Using Quantum ESPRESSO at the rev-vdW-DF2 level, we have calculated the density and formation energy of 10 crystals of space group P3m1. The results are collected in the table below.

| crystal | density (g/cm³) | formation energy (eV/atom) |
|---|---|---|
| NbW3SeS7 | 7.048 | -0.9627 |
| Al4In2SbN5 | 5.021 | -0.8644 |
| Zn3In2S6 | 4.307 | -0.7368 |
| ScGaGe2Te5 | 5.897 | -0.4231 |
| GaInTeSe | 5.338 | -0.3748 |
| WMo3Te6Se2 | 7.952 | -0.2624 |
| ReMoSn2Se8 | 6.956 | -0.1608 |
| HgPbSb2Te5 | 7.439 | -0.1462 |
| WMo2SnTe8 | 7.809 | -0.1031 |
| Re2Te2SeS | 9.310 | 0.0255 |

- Of the crystals considered, Re2Te2SeS has the highest density, at 9.310 g/cm³, whereas Zn3In2S6 has the lowest, at 4.307 g/cm³.
- On the whole, the data show a positive tendency, with a higher formation energy mostly found alongside a higher density.
- One exception is NbW3SeS7 relative to GaInTeSe. The density is 7.048 g/cm³ for NbW3SeS7 and 5.338 g/cm³ for GaInTeSe, but the formation energy of NbW3SeS7, -0.9627 eV/atom, is lower than the -0.3748 eV/atom of GaInTeSe.
- The tendency is broken too by WMo3Te6Se2 relative to HgPbSb2Te5: despite the higher density of WMo3Te6Se2 (7.952 g/cm³, against 7.439 g/cm³ for HgPbSb2Te5), the formation energy of WMo3Te6Se2 (-0.2624 eV/atom) is lower than that of HgPbSb2Te5 (-0.1462 eV/atom).